Comparing sheets that contain antimony by electron affinity, ionisation energy and band gap

The following table holds results for 11 sheets that contain antimony, namely their electron affinity, ionisation energy and band gap. These were computed with PBE+D3(BJ) in GPAW.

| crystal | form | electron affinity (eV) | ionisation energy (eV) | band gap (eV) |
|---|---|---|---|---|
| SbBr3 | 2 layers | 4.2 | 6.590 | 2.36 |
| YSbI6 | single layer | 3.5 | 6.238 | 2.76 |
| BiSbI6 | single layer | 3.9 | 6.204 | 2.31 |
| SbI3 | 3 layers | 3.9 | 5.980 | 2.05 |
| BiSbS2I2 | 2 layers | 4.3 | 5.946 | 1.62 |
| BiSbTeSe2 | turned 180°, Se over Te | 4.7 | 5.287 | 0.63 |
| Sb2Se3 | parallel, Se over Sb | 4.8 | 5.162 | 0.32 |
| Sb4Se5S | 2 layers | 4.2 | 5.091 | 0.85 |
| Sb6Te8S | single layer | 4.3 | 4.906 | 0.64 |
| BiSb5Te6Se3 | 2 layers | 4.4 | 4.785 | 0.39 |
| Sb2Te3 | turned 180°, Te over Te | 4.2 | 4.723 | 0.54 |

In this table, a larger band gap mostly goes along with a higher ionisation energy. BiSbTeSe2 and Sb4Se5S are one counterexample. The band gap of Sb4Se5S (0.85 eV) is larger than that of BiSbTeSe2 (0.63 eV), but the ionisation energy of Sb4Se5S (5.091 eV) is lower than that of BiSbTeSe2 (5.287 eV). At 2.76 eV, the band gap of YSbI6 is the largest in this set, while Sb2Se3 has the smallest band gap, 0.32 eV.